**Computed maximum shift of a host atom, defect formation energy and outward shift of the neighbours for a set of point defects in crystals that contain cadmium**

What follows is a table of 11 point defects in crystals that contain cadmium together with their maximum shift of a host atom, defect formation energy and outward shift of the neighbours, each value calculated with MACE-MPA-0 in MACE 0.3.16.

| crystal | crystal structure | defect | max. shift of a host atom (Å) | defect formation energy (eV) | mean outward shift of neighbours (Å) |
|---|---|---|---|---|---|
| HgCdTe2 | R3m | Hg-on-Te antisite (next to 3 Cd and 1 Hg), cell of 28 atoms | 1.08 | 1.8 | −0.05 |
| Cd8Te6SeS | Pmm2 | Cd vacancy (next to 1 Se and 3 Te), cell of 31 atoms | 0.25 | 1.5 | −0.20 |
| MgCdS2 | R-3m | Mg-on-Cd antisite, cell of 28 atoms | 0.07 | −1.9 | −0.07 |
| CdAu3 | Cu3Au type | Au vacancy, cell of 31 atoms | 0.13 | 0.2 | −0.06 |
| Mg4ZnCdO6 | P2/m | O vacancy (site 2 of 4), cell of 23 atoms | 0.32 | 4.7 | −0.04 |
| CdPb2SeS2 | P-3m1 | S vacancy, cell of 23 atoms | 0.35 | 1.6 | 0.03 |
| Li2CdGe | Heusler | Cd-on-Li antisite, cell of 32 atoms | 0.15 | 0.9 | 0.12 |
| ZnCdO2 | P3m1 | Cd vacancy, cell of 35 atoms | 0.38 | 3.9 | 0.09 |
| Zn3Cd3SeS5 | P3m1 | Zn-on-Cd antisite (site 3 of 3), cell of 36 atoms | 0.18 | −0.4 | −0.16 |
| Hf2CdAg | P4mm | Ag-on-Hf antisite (next to 4 Ag and 8 Hf), −1.5% biaxial strain in the (001) plane, cell of 32 atoms | 0.05 | 1.1 | 0.00 |
| GaIn3Cd2O8 | R-3m | Ga-on-In antisite, cell of 28 atoms | 0.14 | −0.5 | −0.13 |

The highest defect formation energy in this set belongs to the O vacancy in Mg4ZnCdO6 (4.7 eV), and the lowest defect formation energy belongs to the Mg-on-Cd antisite in MgCdS2 (−1.9 eV). The two properties tend to move together: where the maximum shift of a host atom is larger, the defect formation energy is usually higher too. The tendency does not hold for the Zn-on-Cd antisite in Zn3Cd3SeS5 and the Ag-on-Hf antisite in Hf2CdAg. Here the crystal with the larger maximum shift of a host atom is the Zn-on-Cd antisite in Zn3Cd3SeS5 (0.18 Å against 0.05 Å), but the defect formation energy of the Zn-on-Cd antisite in Zn3Cd3SeS5 (−0.4 eV) is lower than that of the Ag-on-Hf antisite in Hf2CdAg (1.1 eV). The tendency is broken by the Hg-on-Te antisite in HgCdTe2 and the O vacancy in Mg4ZnCdO6 as well, since the Hg-on-Te antisite in HgCdTe2 has the larger maximum shift of a host atom (1.08 Å against 0.32 Å) while its defect formation energy, 1.8 eV, is lower than the 4.7 eV of the O vacancy in Mg4ZnCdO6. The 3 crystals that contain zinc have a mean defect formation energy of 2.7 eV, while the remaining crystals average 0.6 eV. The defects are neutral, and their energies refer to atoms exchanged with the pure elements.